Band gap and minimum optical phonon frequency of crystals of space group P-3m1 that contain lead

Here are 9 crystals of space group P-3m1 that contain lead, and for each one we've got the band gap and minimum optical phonon frequency, computed with PBEsol using the unnamed plane-wave code.

| crystal | band gap (eV) | min. optical phonon at Γ (cm⁻¹) |
|---|---|---|
| ZnNiPb2 | 0.0 | 85.2 |
| TlIr2Pb2 | 0.0 | 66.5 |
| CdPb2SeS2 | 0.5 | 50.8 |
| MgPb2SeS2 | 0.2 | 50.6 |
| Pb3SeS2 | 0.2 | 45.6 |
| Nb3SnPb2O9 | 0.0 | −61.7 |
| Sr2MnPbO6 | 0.4 | −131.9 |
| Hf3SnPb2O9 | 2.1 | −144.2 |
| Zr3SnPb2O9 | 2.2 | −150.5 |

Band gap and minimum optical phonon frequency mostly pull in opposite directions in this table. One exception is CdPb2SeS2 against Nb3SnPb2O9: CdPb2SeS2 has the larger band gap (0.5 eV versus 0.0 eV), but its minimum optical phonon frequency is higher, 50.8 cm⁻¹ versus −61.7 cm⁻¹. The 3 crystals that contain tin have a mean band gap of 1.4 eV, the rest 0.2 eV.

Look for minus signs in the phonon column. A negative value here stands for an imaginary frequency, and that tells us the structure is not stable as it is.